The table lists 12 crystals of two elements with their Fermi velocity and density of states near the Fermi level. Every value comes from my r2SCAN calculations in GPAW 26.7.0. The crystal structures I started from were relaxed with PBEsol.

```json
[
  {"crystal": "AlPb", "structure": "C2/m", "mean Fermi velocity (×10⁵ m/s)": 11.860, "DOS within 0.2 eV of the Fermi level (states/eV per atom)": 0.42},
  {"crystal": "SiPb2", "structure": "fluorite", "mean Fermi velocity (×10⁵ m/s)": 8.204, "DOS within 0.2 eV of the Fermi level (states/eV per atom)": 0.44},
  {"crystal": "GaP", "structure": "rock salt", "mean Fermi velocity (×10⁵ m/s)": 8.153, "DOS within 0.2 eV of the Fermi level (states/eV per atom)": 0.50},
  {"crystal": "CuSe", "structure": "P4_2/mmc", "mean Fermi velocity (×10⁵ m/s)": 7.594, "DOS within 0.2 eV of the Fermi level (states/eV per atom)": 0.34},
  {"crystal": "InP", "structure": "rock salt", "mean Fermi velocity (×10⁵ m/s)": 7.120, "DOS within 0.2 eV of the Fermi level (states/eV per atom)": 0.48},
  {"crystal": "ScBi", "structure": "rock salt", "mean Fermi velocity (×10⁵ m/s)": 6.558, "DOS within 0.2 eV of the Fermi level (states/eV per atom)": 0.15},
  {"crystal": "ScB2", "structure": "P6/mmm", "mean Fermi velocity (×10⁵ m/s)": 6.379, "DOS within 0.2 eV of the Fermi level (states/eV per atom)": 0.27},
  {"crystal": "WP", "structure": "I4_1md", "mean Fermi velocity (×10⁵ m/s)": 5.042, "DOS within 0.2 eV of the Fermi level (states/eV per atom)": 0.50},
  {"crystal": "CuW2", "structure": "fluorite", "mean Fermi velocity (×10⁵ m/s)": 4.772, "DOS within 0.2 eV of the Fermi level (states/eV per atom)": 0.78},
  {"crystal": "HfSe2", "structure": "fluorite", "mean Fermi velocity (×10⁵ m/s)": 4.533, "DOS within 0.2 eV of the Fermi level (states/eV per atom)": 0.23},
  {"crystal": "WC", "structure": "wurtzite", "mean Fermi velocity (×10⁵ m/s)": 3.711, "DOS within 0.2 eV of the Fermi level (states/eV per atom)": 0.23},
  {"crystal": "TaGe", "structure": "I4_1md", "mean Fermi velocity (×10⁵ m/s)": 2.397, "DOS within 0.2 eV of the Fermi level (states/eV per atom)": 0.81}
]
```

As far as I can tell, knowing the Fermi velocity of a crystal in this set tells you little about its density of states near the Fermi level. The 3 crystals that contain tungsten have a mean Fermi velocity of 4.508 ×10⁵ m/s. For the others it is 6.978 ×10⁵ m/s.